# Calculated distance to the site's neighbours and change in volume per atom of hydrogen-doped crystals that contain oxygen

For 11 hydrogen-doped crystals that contain oxygen, the distance to the site's neighbours and change in volume per atom were calculated with HSE06 using the unnamed plane-wave code, and the results are given in the following table.

| crystal | crystal structure | defect | mean distance to neighbours (Å) | change in volume (%) |
|---|---|---|---|---|
| ZrSiO4 | I4_1/amd | H-doped, cell of 36 atoms | 1.469 | 0.9 |
| SiO2 | Ibam | H-doped, cell of 54 atoms | 1.822 | 3.7 |
| MgAl2O4 | Cmcm | H-doped, cell of 70 atoms | 2.006 | 0.7 |
| Ba5Ta4O15 | P-3m1 | H-doped, cell of 24 atoms | 2.014 | 0.4 |
| GeO2 | P4_12_12 | H-doped, cell of 24 atoms | 2.074 | 4.3 |
| BaZrO3 | cubic perovskite | H-doped, cell of 40 atoms | 2.179 | 0.2 |
| LaNiO3 | R-3c | H-doped, cell of 40 atoms | 1.868 | 0.4 |
| BaTiO3 | R3m | H-doped, cell of 35 atoms | 2.184 | -2.0 |
| Nb2O5 | C2/c | H-doped, cell of 28 atoms | 2.191 | 0.8 |
| Si2N2O | Cmc2_1 | H-doped, cell of 60 atoms | 1.716 | 0.7 |
| Y2Si2O7 | P2_1/m | H-doped, cell of 44 atoms | 1.746 | -0.4 |

- No crystal in the table exceeded H-doped Nb2O5 in distance to the site's neighbours (2.191 Å), and none fell below H-doped ZrSiO4 (1.469 Å).
- Within this table, the distance to the site's neighbours showed no consistent dependence on the change in volume per atom.
- Splitting the table gave a mean distance to the site's neighbours of 1.688 Å for the 4 crystals that contain silicon and of 2.074 Å for the others.